Table of density of states near the Fermi level, electron–phonon coupling constant and c-axis product of resistivity and mean free path for crystals that contain carbon

For 9 crystals that contain carbon we give the density of states near the Fermi level, electron–phonon coupling constant and c-axis product of resistivity and mean free path. All values were computed with r2SCAN using the unnamed plane-wave code.

```
crystal,structure,DOS within 0.2 eV of the Fermi level (states/eV per atom),electron–phonon coupling λ,c-axis product of resistivity and mean free path (×10⁻¹⁶ Ω m²)
AlWMoC,P3m1,0.581,0.72,22.4
TiVC2,R-3m,0.407,0.58,9.6
WMoC2,P-6m2,0.165,0.17,25.4
ZrHf2C3,I4/mmm,0.118,0.19,29.2
TiTaC2,R-3m,0.284,0.54,9.2
TiVCN,P3m1,0.259,0.29,13.9
NbVCO,P3m1,0.310,0.30,32.3
Hf2TiC3,I4/mmm,0.123,0.25,26.9
TiTaC2,P4/mmm,0.281,0.53,9.3
```

The density of states near the Fermi level ranges from 0.118 states/eV per atom for ZrHf2C3 to 0.581 states/eV per atom for AlWMoC. Crystals with a higher density of states near the Fermi level mostly have a larger electron–phonon coupling constant as well. Compare WMoC2 with ZrHf2C3: the density of states near the Fermi level is 0.165 states/eV per atom and 0.118 states/eV per atom respectively, so WMoC2 has the higher density of states near the Fermi level, yet its electron–phonon coupling constant is smaller (0.17 against 0.19).